Calculations with PBEsol in VASP 6.6.1 supply the density of states near the Fermi level, volume per atom, minimum optical phonon frequency and maximum zone-centre phonon frequency without LO shift of 6 crystals that contain nitrogen, which the following table sets side by side.

```
crystal  structure  DOS within 0.2 eV of the Fermi level (states/eV per atom)  volume per atom (Å³)  min. optical phonon at Γ (cm⁻¹)  max. phonon at Γ, no LO shift (cm⁻¹)
NaSe3N        R-3c                                                        0.7                25.814                              −77                                 690.1
Gd3InN       Pm-3m                                                        0.5                22.318                               97                                 368.9
YHfN2         R-3m                                                        0.2                12.570                              143                                 564.0
NbWCN         Pmm2                                                        0.1                10.485                              203                                 668.8
B2AsN          R3m                                                        0.1                 9.692                              221                                 974.9
ScTi2N3       Immm                                                        0.3                 9.839                              225                                 617.0
```

- The table shows an opposing tendency: a higher minimum optical phonon frequency usually goes with a smaller volume per atom.
- With a minimum optical phonon frequency of 225 cm⁻¹, ScTi2N3 outranks B2AsN at 221 cm⁻¹. Its volume per atom, however, comes out larger: 9.839 Å³ for ScTi2N3 against 9.692 Å³ for B2AsN.
- The volume per atom ranges from 9.692 Å³ for B2AsN up to 25.814 Å³ for NaSe3N.

In this table, a negative phonon frequency stands for an imaginary one. An imaginary frequency tells us that the structure is not stable in this form.